The table below lists the band gap and ionisation energy of 11 sheets that contain hafnium, which I calculated with PBE+D3(BJ) in the unnamed code.

```
crystal	form	band gap (eV)	ionisation energy (eV)
HfSe2	parallel, Se over a deeper Se	0.419	5.439
ZrHf2Se6	3 layers	0.304	5.446
Zr3HfSe8	3 layers	0.250	5.486
Zr2HfSe6	single layer	0.410	5.500
Hf3Se5S	single layer	0.574	5.546
Hf4Se3S5	3 layers	0.711	5.865
ZrHf2TiS8	3 layers	0.557	6.173
HfS2	2 layers	1.128	6.315
ZrHf2S6	2 layers	1.061	6.335
ZrHfS4	3 layers	1.001	6.339
Zr3HfS8	2 layers	1.013	6.368
```

The ionisation energy ranges from 5.439 eV for HfSe2 to 6.368 eV for Zr3HfS8. On the whole, the band gap is larger where the ionisation energy is higher. I note Zr3HfSe8 against HfSe2 as an exception: the ionisation energy is 5.486 eV vs. 5.439 eV, so the ionisation energy of Zr3HfSe8 is higher, while its band gap, 0.250 eV, is smaller than the 0.419 eV I get for HfSe2. I see the same break in the pattern for ZrHfS4 compared with HfS2. ZrHfS4 has a higher ionisation energy, 6.339 eV to 6.315 eV, while its band gap (1.001 eV) is smaller than that of HfS2 (1.128 eV). Mean ionisation energy: 5.547 eV for the 6 crystals that contain selenium, 6.306 eV for the others.